Crystals of three elements compared by volume per atom, density and shear modulus

The table below lists the volume per atom, density and shear modulus of 12 crystals of three elements, all calculated with MACE-MPA-0+D3(BJ) in MACE.

```
crystal           volume per atom (Å³)  density (g/cm³)  shear modulus (GPa)
Al5GaN6 (R32)                    9.910              4.0                  118
MgZnO2 (Pmn2_1)                 11.976              4.2                   43
MgSiO3 (R32)                     8.737              3.8                  125
Zn5Te3Se2 (Cm)                  26.075              5.5                   22
ZrSn3S8 (P2/m)                  22.178              4.4                   25
W2TeS3 (Imm2)                   19.587              8.4                   32
Sn3Se2S4 (Cm)                   23.299              5.1                   23
Lu2SO2 (Ima2)                   16.070              8.6                   56
NaAgCl2 (P4/mmm)                21.379              3.9                   12
Ga2TeSe (P-6m2)                 27.043              5.3                   19
ZnSn5O6 (Cm)                    18.060              5.8                   17
AlInO2 (I4mm)                   15.218              4.7                   40
```

Of all the crystals in the table, MgSiO3 has the highest shear modulus, at 125 GPa, and NaAgCl2 has the lowest, at 12 GPa. Crystals with a higher shear modulus tend to have a smaller volume per atom. The tendency does not hold everywhere. Compared with NaAgCl2, Zn5Te3Se2 has a higher shear modulus (22 GPa against 12 GPa) but a larger volume per atom (26.075 Å³ against 21.379 Å³).